The data cover 9 films with (11-20) faces that contain palladium. For each one the table gives the surface energy, maximum atomic spin moment, density of states near the Fermi level and work function. We calculated them with PBEsol, using VASP.

```
crystal	crystal structure	film	surface energy (J/m²)	max. spin moment of an atom (μB)	DOS within 0.2 eV of the Fermi level (states/eV per atom)	work function (eV)
Co2NiPd(11-20)	R-3m	3.8 Å	2.374	1.910	1.48	4.6
Ni4PdPt2(11-20)	R3m	5.3 Å	2.272	0.920	1.91	5.0
CoNiPd(11-20)	P3m1	5.2 Å	2.171	1.979	1.23	4.6
Ni2Pd(11-20)	P-3m1	6.5 Å	2.151	0.807	1.77	4.7
NiPd(11-20)	R-3m	5.3 Å	2.096	0.930	1.76	4.8
CoPd(11-20)	R-3m	5.3 Å	2.067	2.008	1.24	4.6
FePd(11-20)	R-3m	8.0 Å	2.012	3.017	0.84	4.5
FePdSi4(11-20)	R-3m	3.8 Å	1.569	0.829	0.52	4.8
MnPdTe2(11-20)	P-3m1	4.1 Å	0.381	3.425	0.65	4.6
```

Crystals with a larger maximum atomic spin moment mostly have a smaller work function. There are exceptions. One exception is Ni4PdPt2(11-20). It has a larger maximum atomic spin moment than Ni2Pd(11-20) (0.920 μB against 0.807 μB), but its work function is larger (5.0 eV against 4.7 eV).

Among these crystals, the maximum atomic spin moment of MnPdTe2(11-20) is largest, at 3.425 μB. The maximum atomic spin moment of Ni2Pd(11-20) is smallest, at 0.807 μB. Of the crystals listed, 5 contain nickel. On average their maximum atomic spin moment is 1.309 μB. The other crystals average 2.320 μB.